## Table of effective electron mass and band gap across crystals that contain yttrium

This memo covers 7 crystals that contain yttrium. Their effective electron mass and band gap come from PW91 calculations run in SIESTA 5.4.2 and are given in the table that follows. Keep in mind that the geometries come from an earlier relaxation with PBE.

| crystal | electron mass (mₑ) | band gap (eV) |
|---|---|---|
| LaYSc2O6 (P-3m1) | 0.977 | 3.22 |
| YScO3 (P6_3/mmc) | 0.919 | 3.19 |
| Y4Zr3HfO14 (R-3m) | 0.717 | 2.94 |
| Y2ZrHfO7 (Imma) | 0.705 | 3.04 |
| Y4ZrHf3O14 (R-3m) | 0.684 | 3.17 |
| YScInN3 (Imm2) | 0.386 | 1.15 |
| Y3Sc2InN6 (P3m1) | 0.311 | 0.51 |

Sorting by band gap and by effective electron mass gives broadly similar orders, since crystals with a larger band gap tend to have a larger effective electron mass. When Y4ZrHf3O14 and Y4Zr3HfO14 are compared, the tendency is reversed: Y4ZrHf3O14 has the larger band gap, 3.17 eV against 2.94 eV, yet its effective electron mass is smaller, 0.684 mₑ against 0.717 mₑ. Of the crystals listed, LaYSc2O6 has the largest effective electron mass (0.977 mₑ) and Y3Sc2InN6 has the smallest effective electron mass (0.311 mₑ).